The table below lists the band gap and volume per atom of 12 crystals of space group P-43m that contain nitrogen, all calculated with r2SCAN in VASP 6.6.1.

```
crystal  band gap (eV)  volume per atom (Å³)
ScB3N4             3.3                   7.8
H4BrN              4.8                  10.7
Zn3GaN4            0.0                  11.7
ScGa3N4            2.8                  12.2
Al4AsN3            0.0                  13.0
Ga4AsN3            0.0                  13.9
GaIn3N4            0.3                  14.5
Au4NF              0.0                  18.7
Ga4As3N            0.0                  19.4
Al4Sb3N            0.0                  23.1
Cs4NCl             0.0                  64.2
Cs4BrN             0.0                  69.2
```

As a rule, crystals with a larger volume per atom tend to have a smaller band gap, though the tendency is not strict. A counterexample is provided by GaIn3N4 and Zn3GaN4. With a volume per atom of 14.5 Å³, GaIn3N4 lies above Zn3GaN4 at 11.7 Å³, but its band gap, at 0.3 eV, is larger than the 0.0 eV found for Zn3GaN4. In this set, no crystal exceeds Cs4BrN in volume per atom (69.2 Å³), and none falls below ScB3N4 (7.8 Å³).